Table of minimum direct gaps for crystals of space group P4/nmm

Below are the minimum direct gaps of 6 crystals of space group P4/nmm. The calculations used r2SCAN+rVV10 as implemented in VASP 6.6.1. Structure relaxation was done separately, with r2SCAN+D3(BJ), before these runs. No calculation is needed for the mean atomic mass, since the formula determines it.

| crystal | minimum direct gap (eV) | mean atomic mass (u) |
|---|---|---|
| Bi2Te2O | 0.921 | 138 |
| LaIO | 3.759 | 94 |
| BaSnF4 | 3.897 | 55 |
| Bi2S2O | 1.083 | 100 |
| SrBiS2F | 0.993 | 76 |
| Bi2Se2O | 0.972 | 118 |

The minimum direct gap ranges from 0.921 eV for Bi2Te2O to 3.897 eV for BaSnF4. Crystals with a higher mean atomic mass mostly have a smaller minimum direct gap. The tendency does not hold for LaIO and SrBiS2F. Although LaIO has a higher mean atomic mass (94 u against 76 u), its minimum direct gap of 3.759 eV is larger than the 0.993 eV of SrBiS2F. In the series Bi2S2O 1.083 eV, Bi2Se2O 0.972 eV, Bi2Te2O 0.921 eV, one element moves down its group and the minimum direct gap falls at each step.